### Volume per atom and formation energy of crystals that contain germanium

For 10 crystals that contain germanium, the volume per atom and formation energy were calculated with MACE-MPA-0 in MACE 0.3.16, and the table gathers the results. Mean atomic masses are fixed by the formula alone and are not outputs of the calculations.

| crystal | volume per atom (Å³) | formation energy (eV/atom) | mean atomic mass (u) |
|---|---|---|---|
| Ge2SiN4 (P2_1/m) | 11.931 | -0.46 | 32.8 |
| GeO2 (P4_2/mnm) | 9.728 | -1.78 | 34.9 |
| Zr3GeO8 (Pmmm) | 10.931 | -2.87 | 39.5 |
| YInGe2O7 (C2) | 13.897 | -2.28 | 41.9 |
| V6OsGe (Pm-3) | 13.364 | -0.34 | 71.1 |
| NbMnGe (P-62m) | 14.967 | -0.37 | 73.5 |
| NiRuGe2 (P2_1) | 13.678 | -0.27 | 76.3 |
| HfSi2GeSe8 (P3m1) | 51.972 | -0.13 | 78.3 |
| GeSnSe4 (I-4) | 30.915 | -0.29 | 84.5 |
| MgGeBi2 (I-42d) | 35.295 | 0.12 | 128.7 |

Of all the crystals listed, HfSi2GeSe8 has the largest volume per atom (51.972 Å³) and GeO2 the smallest volume per atom (9.728 Å³). Where the volume per atom is larger, the mean atomic mass is usually higher too. Ge2SiN4 and GeO2 do not fit the pattern. The volume per atom of Ge2SiN4, 11.931 Å³, is larger than that of GeO2, 9.728 Å³, but its mean atomic mass is lower: 32.8 u versus 34.9 u.